### Layer spacing and mean nearest-neighbour distance of sheets that contain sulfur

The table covers 17 sheets that contain sulfur. Its columns give the layer spacing and mean nearest-neighbour distance, as calculated with MACE-MPA-0+D3(BJ) in MACE.

```
crystal,form,layer spacing (Å),mean nearest-neighbour distance (Å)
LaBiS2O,2 layers,13.77,2.5127
Sb4Te3S3,2 layers,9.45,2.7997
Sb2TeSeS,3 layers,9.33,2.8336
AlInS3,3 layers,8.73,2.4134
TiS3,2 layers,8.36,2.2412
Al2SeS,2 layers,8.10,2.3824
Ga2SeS,4 layers,8.00,2.4066
GaS,3 layers,7.93,2.3428
SiSnCS,"turned 180°, Sn over Sn",7.40,2.0004
MoS2,2 layers,6.13,2.4113
WS2,2 layers,6.01,2.4081
ZrSeS,4 layers,5.94,2.6038
HfSeS,4 layers,5.89,2.5762
HfS2,4 layers,5.74,2.5370
ZrSnS4,3 layers,5.72,2.5680
SnS2,2 layers,5.64,2.5781
HfSn3S8,2 layers,5.62,2.5634
```

The smallest layer spacing is found for HfSn3S8, with 5.62 Å. The largest is found for LaBiS2O, with 13.77 Å. The layer spacing does not follow the mean nearest-neighbour distance in any clear way here. With a mean nearest-neighbour distance of 2.5127 Å, LaBiS2O is close to HfS2 at 2.5370 Å. Yet the layer spacing of LaBiS2O is 13.77 Å, against 5.74 Å for HfS2.